For 10 crystals of space group C2/m we calculated the net spin moment per atom, band gap and bulk modulus with r2SCAN, using the unnamed code, and collected the results in the table below.

```
crystal    net moment per atom (μB)  band gap (eV)  bulk modulus (GPa)
Al2NiS4                       0.000            1.4                  87
GdGa3O6                       0.700            3.1                 137
MnRu5Sn6                      0.518            0.0                 140
FeRu5Sn6                      0.479            0.0                 145
CoRu5Sn6                      0.387            0.0                 145
Mg2VO3                        0.000            1.6                 175
NbCo4Mo                       0.861            0.0                 198
TaCo5                         1.124            0.0                 206
Fe2Ni4Pt3                     1.171            0.0                 215
Co2Ni4Pt3                     0.923            0.0                 229
```

As a rule, the net spin moment per atom is larger where the bulk modulus is higher. This is a tendency, not a strict law. Mg2VO3 and GdGa3O6 are an example where the tendency fails: the bulk modulus of Mg2VO3 is higher (175 GPa against 137 GPa), and still its net spin moment per atom, 0.000 μB, is smaller than the 0.700 μB found for GdGa3O6.